## Computed change in volume per atom and maximum gap near the Fermi level for a set of point defects in crystals that contain silicon

We calculated the change in volume per atom and maximum gap near the Fermi level of 10 point defects in crystals that contain silicon at the r2SCAN level with VASP 6.6.1. The values are listed in the table below.

| crystal | crystal structure | defect | change in volume (%) | max. gap near the Fermi level (eV) |
|---|---|---|---|---|
| SiGe3O8 | C2 | 16.7% Bi | 8.648 | 2.949 |
| SiC | wurtzite | Sb-doped, cell of 48 atoms | 4.538 | 2.075 |
| SiO2 | P3_221 | Al-doped, cell of 27 atoms | 3.634 | 6.144 |
| Si7Ge | Amm2 | Bi-doped, cell of 32 atoms | 1.843 | 0.348 |
| HfSiO4 | I4_1/amd | C-doped, cell of 36 atoms | 1.317 | 1.896 |
| Si2PbC3 | P3m1 | Ga-doped, cell of 36 atoms | 0.902 | 0.365 |
| Si3Ge | P3m1 | Al-doped, cell of 36 atoms | 0.648 | 0.559 |
| Si3Ge5 | P3m1 | Al-doped, cell of 32 atoms | 0.336 | 0.471 |
| Si5Ge | Cmc2_1 | P-doped, cell of 36 atoms | -0.369 | 0.437 |
| Si13Ge3 | R3m | C-doped, cell of 32 atoms | -3.779 | 0.231 |

The maximum gap near the Fermi level ranges from 0.231 eV for C-doped Si13Ge3 to 6.144 eV for Al-doped SiO2. As a rule, though not in every case, the maximum gap near the Fermi level is larger for crystals whose change in volume per atom is larger. The trend does not hold for Bi-doped Si7Ge and Al-doped Si3Ge. The change in volume per atom is larger for Bi-doped Si7Ge (1.843 %) than for Al-doped Si3Ge (0.648 %), but the maximum gap near the Fermi level of Bi-doped Si7Ge, 0.348 eV, is smaller than the 0.559 eV of Al-doped Si3Ge. Averaged over the 3 crystals that contain oxygen, the maximum gap near the Fermi level is 3.663 eV. For the other crystals the average is 0.641 eV.